The values below are calculated with PBEsol in VASP 6.6.1 and cover the refractive index, minimum optical phonon frequency, band gap and density of 14 crystals of space group Fm-3m.

| crystal | long-wavelength refractive index | min. optical phonon at Γ (cm⁻¹) | band gap (eV) | density (g/cm³) |
|---|---|---|---|---|
| YNbPb2O6 | 2.66 | -197 | 2.2 | 8.0 |
| KLaHf2O6 | 2.22 | -239 | 2.8 | 7.7 |
| Rb2NbSbO6 | 2.27 | 143 | 1.9 | 6.1 |
| Sr2NbGaO6 | 2.18 | -108 | 3.4 | 5.9 |
| KBa2BrO6 | 1.97 | -57 | 1.6 | 5.5 |
| Ag2SiF6 | 1.64 | -91 | 2.2 | 5.3 |
| Sr2LaNbO6 | 2.16 | -209 | 3.1 | 5.3 |
| Cs2TeI6 | 2.44 | 13 | 1.1 | 4.9 |
| Cs2TeBr6 | 2.06 | 29 | 1.9 | 4.5 |
| Cs2NaScBr6 | 1.85 | 13 | 3.1 | 4.1 |
| Cs2NaLuCl6 | 1.70 | 12 | 5.4 | 3.8 |
| Cs2TeCl6 | 1.84 | 44 | 2.6 | 3.6 |
| Cs2KYCl6 | 1.63 | -46 | 5.1 | 3.0 |
| Na2LiAlH6 | 1.94 | -298 | 2.5 | 1.5 |

The highest refractive index belongs to YNbPb2O6, with 2.66. At the other end, the refractive index of Cs2KYCl6 is lowest, with 1.63. A higher refractive index largely goes together with a higher density, though not for every pair of crystals. Na2LiAlH6 departs from this trend: its refractive index is higher than that of Ag2SiF6 (1.94 against 1.64), yet its density is lower (1.5 g/cm³ against 5.3 g/cm³). Cs2TeI6 also departs from the trend. It has the higher refractive index (2.44 against 2.18 for Sr2NbGaO6), yet its density is lower (4.9 g/cm³ against 5.9 g/cm³). KBa2BrO6 and Na2LiAlH6 have nearly the same refractive index (1.97 and 1.94), but their density differs clearly (5.5 g/cm³ against 1.5 g/cm³). Moving one element down its group gives the series Cs2TeCl6 1.84, Cs2TeBr6 2.06, Cs2TeI6 2.44, and the refractive index grows at each step. The mean refractive index is 1.72 among the 3 crystals that contain chlorine and 2.13 among the others.

PBEsol usually underestimates band gaps relative to measurement. The table lists imaginary phonon frequencies with a negative sign. Where one appears, the structure is not stable in this form.